Surface energy and mean nearest-neighbour distance of films that contain oxygen

For 10 films that contain oxygen we calculated the surface energy and mean nearest-neighbour distance with CHGNet 0.3.0, running the chgnet package, and the results are summarised below.

| crystal | crystal structure | film | surface energy (J/m²) | mean nearest-neighbour distance (Å) |
|---|---|---|---|---|
| Li2VAlO4(100) | Pmmn | 8.1 Å | 0.40 | 1.876 |
| Li2PdO2(010) | Immm | 7.6 Å | 0.41 | 1.973 |
| Hf2S3O(001) | P2_1 | 19.7 Å | 0.56 | 2.263 |
| CoPdO2(11-20) | R-3m | 4.3 Å | 0.64 | 1.892 |
| MgSnO3(11-20) | R-3 | 5.3 Å | 0.97 | 2.021 |
| NaTaO3(11-20) | R3c | 8.2 Å | 0.97 | 2.017 |
| SnSiO4(010) | Cmmm | 12.7 Å | 0.98 | 1.852 |
| MgZnO2(11-20) | P3m1 | 4.9 Å | 1.01 | 1.935 |
| VO2(001) | rutile | 4.3 Å | 1.22 | 1.822 |
| HfO2(010) | P2_1/c | 10.4 Å | 1.84 | 2.032 |

The mean nearest-neighbour distance and the surface energy do not appear to be related here in any clear way. At the top end, HfO2(010) reaches a surface energy of 1.84 J/m², and at the bottom end Li2VAlO4(100) has 0.40 J/m².